Computed values of defect formation energy and outward shift of the neighbours for copper vacancies

In the following table I have gathered the defect formation energy and outward shift of the neighbours of 10 copper vacancies, which were obtained from PBEsol calculations carried out in VASP.

```
crystal     crystal structure                                                                defect  defect formation energy (eV)  mean outward shift of neighbours (Å)
Sr2CuAsO6               Fm-3m                                          Cu vacancy, cell of 39 atoms                           3.1                                  0.10
GaCuO2                   R-3m                                          Cu vacancy, cell of 27 atoms                           1.1                                  0.02
Cu2NF                   P-4m2                                          Cu vacancy, cell of 31 atoms                           1.2                                  0.02
LaCu2                  P6/mmm                                          Cu vacancy, cell of 35 atoms                           0.5                                  0.01
Al7Cu                    Pmmm                                          Cu vacancy, cell of 31 atoms                           0.7                                 -0.01
Cu                        hcp  Cu vacancy, +2% biaxial strain in the (0001) plane, cell of 35 atoms                           1.2                                 -0.02
Al3CoCuIr                P4mm                                          Cu vacancy, cell of 23 atoms                           0.6                                 -0.03
Al4CuRu                  I422                                          Cu vacancy, cell of 23 atoms                           1.2                                 -0.03
TiAl8Cu2Rh               P422                            Cu vacancy (site 1 of 2), cell of 23 atoms                           1.6                                 -0.06
Al6Cu2Ru                P-3m1                                          Cu vacancy, cell of 35 atoms                           1.0                                 -0.06
```

The defect formation energy does not follow the outward shift of the neighbours in any obvious pattern across this set of crystals. A mean outward shift of the neighbours of -0.04 Å is found for the 5 crystals that contain aluminium, against 0.03 Å for all the others. Only neutral defects are considered, and their energies are relative to the pure elements with which atoms are exchanged.